**Volume per atom and density computed for a set of crystals of space group R-3m**

Below are the volume per atom and density of 13 crystals of space group R-3m. They were calculated with UPET 0.3.1, using PET-MAD-S 1.6.

```
crystal   volume per atom (Å³)  density (g/cm³)
BaSrI2F2                 32.05             4.46
Mo2As2O                  19.91             5.97
SrCaF4                   14.86             3.79
ZrTaC2                   12.05            10.21
ScNbC2                   11.87             5.66
Zr2CN                    12.59             6.87
Ta3Nb2C5                 11.20            11.69
CoNi3Si8                 12.75             4.99
B6As                      9.21             3.60
LiAlO2                    7.95             3.44
ScTlSe2                  26.21             6.45
ZrCdN2                   12.76             7.54
CuAuSn                   19.12            10.98
```

Comparing density with volume per atom for these crystals gave no clear tendency in either direction. Density was obtained as the mean atomic mass divided by the volume per atom. With the mass in u and the volume in Å³, the quotient was multiplied by 1.6605 to give g/cm³. Averaged over the 4 crystals that contain carbon, the density was 8.61 g/cm³. For the remaining crystals the mean was 5.69 g/cm³.